The volume per atom and net spin moment per atom of crystals of space group Pmm2

Using PBE in VASP, the volume per atom and net spin moment per atom were calculated for 14 crystals of space group Pmm2, and these values make up the table below.

```
crystal       volume per atom (Å³)  net moment per atom (μB)
Cr9GaSiGe                    11.87                      0.00
Fe2CoNiPt3Rh                 13.54                      1.27
Mn3Mo3B8                      8.84                      0.39
Co3Ag3Sn2                    16.41                      0.56
Ti6Al7Co3                    14.73                      0.05
FeNi6Pt                      11.68                      0.88
Na4ZnFe3As4                  19.00                      0.66
Zr2HfMoO8                    11.03                      0.17
Co4Ni3Cu5                    11.34                      0.68
ZrHf2VO8                     10.89                      0.08
Co2Ni6Pd3Pt                  12.53                      0.76
Lu4Ni2C5                     13.24                      0.00
CuAgGeO3                     13.48                      0.02
CsTiSeO                      27.56                      0.25
```

For these crystals, the volume per atom and the net spin moment per atom vary without any clear connection to each other. A mean net spin moment per atom of 0.97 μB is found for the 3 crystals that contain platinum, against 0.26 μB for all the others. In terms of volume per atom, Fe2CoNiPt3Rh and CuAgGeO3 are almost the same (13.54 Å³ against 13.48 Å³), whereas their net spin moment per atom is clearly different (1.27 μB against 0.02 μB).